Calculated ionisation energy, minimum direct gap, mean nearest-neighbour distance and surface energy of films that contain magnesium

Using VASP with r2SCAN, the ionisation energy, minimum direct gap, mean nearest-neighbour distance and surface energy were calculated for 13 films that contain magnesium, and the results are collected below.

| crystal | crystal structure | film | ionisation energy (eV) | minimum direct gap (eV) | mean nearest-neighbour distance (Å) | surface energy (J/m²) |
|---|---|---|---|---|---|---|
| MgZn3Cd2S6(10-10) | P31m | 5.9 Å | 6.415 | 3.0 | 2.32 | 0.5 |
| MgTi2O5(001) | Cmcm | 15.0 Å | 6.338 | 3.1 | 1.86 | 1.4 |
| MgHg2S3(11-20) | P3m1 | 4.1 Å | 6.139 | 2.2 | 2.42 | 0.3 |
| Mg3HgSe2S2(11-20) | P3m1 | 10.4 Å | 6.093 | 2.2 | 2.47 | 0.5 |
| MgTe(10-10) | wurtzite | 4.0 Å | 6.085 | 3.5 | 2.72 | 0.3 |
| MgBeSe2(11-20) | P3m1 | 9.7 Å | 6.062 | 3.6 | 2.29 | 0.3 |
| MgHf2O5(001) | Cmcm | 15.5 Å | 5.641 | 4.4 | 1.97 | 1.9 |
| MgCdHgTe3(010) | Imm2 | 4.6 Å | 5.608 | 1.9 | 2.75 | 0.2 |
| MgPbSeS(11-20) | P-6m2 | 7.9 Å | 5.409 | 2.0 | 2.64 | 0.2 |
| MgCdSe2(11-20) | R-3m | 7.9 Å | 5.305 | 1.0 | 2.60 | 0.6 |
| MgPbTeSe(11-20) | R3m | 8.5 Å | 5.264 | 2.1 | 2.69 | 0.3 |
| MgO(110) | rock salt | 19.3 Å | 4.834 | 2.7 | 2.06 | 2.5 |
| Mg3SnPb2Se6(010) | C2/m | 18.5 Å | 4.098 | 0.7 | 2.74 | 0.5 |

Of all entries, the minimum direct gap is largest for MgHf2O5(001), at 4.4 eV, and smallest for Mg3SnPb2Se6(010), at 0.7 eV. A larger minimum direct gap is, for the most part, accompanied by a smaller mean nearest-neighbour distance. MgTe(10-10) and MgHg2S3(11-20) run against this tendency. The minimum direct gap of MgTe(10-10) is larger (3.5 eV against 2.2 eV), yet its mean nearest-neighbour distance is larger (2.72 Å against 2.42 Å). Of the crystals listed, 3 contain oxygen. Their mean minimum direct gap is 3.4 eV, while that of the others is 2.2 eV.